## Net spin moment per atom, volume per atom and degree of spin polarisation near the Fermi level of crystals of three elements

We report the net spin moment per atom, volume per atom and degree of spin polarisation near the Fermi level of 8 crystals of three elements. The values were obtained from PBEsol calculations in VASP. The mean atomic mass in the table is not a result of the calculations. It follows directly from the chemical formula.

| crystal | structure | net moment per atom (μB) | volume per atom (Å³) | degree of spin polarisation (%) | mean atomic mass (u) |
|---|---|---|---|---|---|
| Mn3Zn4Ag | Cmmm | 1.090 | 13.5 | 53 | 67 |
| Co3Ni3Cu2 | P4mm | 0.809 | 10.6 | 70 | 60 |
| Zn2CrFe | P4/mmm | 1.264 | 12.8 | 32 | 60 |
| Fe6NiGe | P4/mmm | 1.766 | 11.2 | 34 | 58 |
| Fe5Co4Ni | Cmmm | 2.115 | 11.0 | 71 | 57 |
| NbCr4C5 | R-3m | 0.460 | 8.9 | 35 | 36 |
| FeCo3B4 | Cm | 0.076 | 7.6 | 13 | 34 |
| VGaO3 | R3c | 0.400 | 9.9 | 100 | 34 |

The net spin moment per atom does not follow the degree of spin polarisation near the Fermi level in any clear way here. VGaO3 shows the highest degree of spin polarisation near the Fermi level, 100 %. At the other end, FeCo3B4 has the lowest degree of spin polarisation near the Fermi level, 13 %.